**Crystals that contain oxygen compared by maximum zone-centre phonon frequency without LO shift and minimum direct gap**

Here we collect calculated maximum zone-centre phonon frequency without LO shift and minimum direct gap for 12 crystals that contain oxygen. The calculations used r2SCAN+D3(BJ) and were run in the unnamed plane-wave code.

```
crystal               max. phonon at Γ, no LO shift (cm⁻¹)  minimum direct gap (eV)
CeSeO (half-Heusler)                                   231                    1.214
YTaO4 (P-4m2)                                          684                    3.326
Ba2SiO4 (I4/mmm)                                       698                    3.647
TiO2 (rutile)                                          821                    2.228
CaO (rock salt)                                        293                    4.567
La2ReO5 (P4/n)                                         764                    1.162
Ti2AlCuO6 (R3)                                         736                    1.127
Li2O (antifluorite)                                    565                    6.446
BaTiO3 (P4mm)                                          541                    2.660
CeSO (half-Heusler)                                    328                    1.420
Ba2SnO4 (I4/mmm)                                       619                    3.876
GeO2 (Pbcn)                                            829                    2.912
```

Looking at the minimum direct gap column, the largest value is 6.446 eV for Li2O and the smallest is 1.127 eV for Ti2AlCuO6. Sorting the table by maximum zone-centre phonon frequency without LO shift does not bring the minimum direct gap into any recognizable order.